## Band gaps across crystals of 5 elements

This table covers 9 crystals of 5 elements. Its columns give the band gaps, computed with WC using SIESTA 5.4.2. The geometries were fixed in advance. They had been relaxed with r2SCAN. One column is different. The mean atomic mass comes from the formula, not from the calculations. WC usually underestimates band gaps compared with measurements.

```
crystal              band gap (eV)  mean atomic mass (u)
Sc4HfSi2GeO14 (Cm)             4.3                    32
Al3GaIn2As3P3 (Cm)             1.4                    58
TiTa2WSi4Ge4 (C222)            0.0                    83
SrCaZrHfO6 (F-43m)             3.4                    49
CaZrHfPbO6 (F-43m)             3.0                    61
Zn2Cu2SiSn3P8 (C2)             0.0                    56
CdAg2SnSe2S2 (Ama2)            0.0                    84
CuAgHgGeSe4 (Ama2)             0.0                    95
HfCuAgHgS4 (I-4)               0.8                    85
```

Group the crystals. The 3 that contain oxygen have a mean band gap of 3.6 eV. The remaining ones have a mean of 0.4 eV. The band gap and the mean atomic mass tend to go opposite ways. A larger band gap usually comes with a lower mean atomic mass. There can be exceptions. Compare HfCuAgHgS4 with Zn2Cu2SiSn3P8. The band gap is 0.8 eV for HfCuAgHgS4 and 0.0 eV for Zn2Cu2SiSn3P8. The mean atomic mass is 85 u for HfCuAgHgS4 and 56 u for Zn2Cu2SiSn3P8. So here the trend breaks, since the mean atomic mass of HfCuAgHgS4 is higher.